Change in volume per atom, density of states near the Fermi level and substitution energy across point defects in crystals that contain germanium

The table lists the change in volume per atom, density of states near the Fermi level and substitution energy of 15 point defects in crystals that contain germanium, calculated with PBEsol in the unnamed code.

```
crystal      crystal structure                      defect  change in volume (%)  DOS within 0.4 eV of the Fermi level (states/eV per atom)  substitution energy (eV)
Si4GeC3                     Pm   B-doped, cell of 32 atoms                  -2.3                                                       0.09                     1.196
Zr5Ge3                P6_3/mcm  Ta-doped, cell of 32 atoms                  -0.9                                                       0.57                     1.300
SiGe3Sn2                  P3m1   P-doped, cell of 24 atoms                  -0.4                                                       0.16                     0.087
Sc5Ge3                P6_3/mcm  Hf-doped, cell of 32 atoms                  -0.2                                                       0.69                     0.391
Pt2SiGe                     Pm  Pd-doped, cell of 32 atoms                  -0.2                                                       0.26                    -0.011
Cr3Ge2                   P-6m2  Ga-doped, cell of 30 atoms                   0.0                                                       0.73                     0.173
SiGe2C                    P3m1  Al-doped, cell of 32 atoms                   0.1                                                       0.15                    -1.127
V3Ge                     Pm-3n  Ga-doped, cell of 32 atoms                   0.2                                                       1.30                     0.779
Si2GeSn                  P-6m2  Bi-doped, cell of 32 atoms                   0.8                                                       0.17                     0.907
Ge2Sn                     P3m1  Sb-doped, cell of 24 atoms                   1.1                                                       0.15                     0.467
Ni2Ge                 P6_3/mmc  Pt-doped, cell of 36 atoms                   1.4                                                       0.57                     0.086
IrGe4                   P3_121  Sn-doped, cell of 30 atoms                   1.5                                                       0.25                     0.171
Zn3Pt3Ge2                   Pm  In-doped, cell of 32 atoms                   2.0                                                       0.31                     0.023
Ti3Co3SiGe2                P-6  Sb-doped, cell of 27 atoms                   2.0                                                       0.77                     0.918
PdPt3Si3Ge                  Pm  Sb-doped, cell of 32 atoms                   2.3                                                       0.28                     1.256
```

The table reveals no clear link between the density of states near the Fermi level and the change in volume per atom. The defect energies are for neutral defects, with atoms exchanged with the pure elements.